Below are 13 crystals that contain arsenic with their mean nearest-neighbour distance and formation energy, all computed at the r2SCAN level using VASP 6.6.1.

\begin{tabular}{lrrr}
\hline
crystal & structure & mean nearest-neighbour distance (Å) & formation energy (eV/atom) \\
\hline
Sr2TlAsI2 & P-6m2 & 3.324 & -1.37 \\
CaAsP2 & C2/m & 2.422 & -0.68 \\
InCdAsS & R3m & 2.573 & -0.58 \\
TaAs2 & C2/m & 2.603 & -0.54 \\
GaIn5As6 & P-4m2 & 2.604 & -0.39 \\
AlGa3In2Sb2As4 & Cm & 2.526 & -0.35 \\
In6SbAs2P3 & Cm & 2.595 & -0.33 \\
AlGa3Sb3As & Cm & 2.559 & -0.28 \\
Ga3SbAs2P2 & Cm & 2.417 & -0.18 \\
AlBiAsP & P3m1 & 2.547 & -0.17 \\
InAs & rock salt & 2.842 & -0.15 \\
AgAsSe2 & R-3m & 2.753 & -0.09 \\
Cu6Sb3As & R-3m & 2.439 & 0.21 \\
\hline
\end{tabular}

In this set, the formation energy is highest for Cu6Sb3As (0.21 eV/atom) and lowest for Sr2TlAsI2 (−1.37 eV/atom). For these crystals, knowing the formation energy says little about the mean nearest-neighbour distance.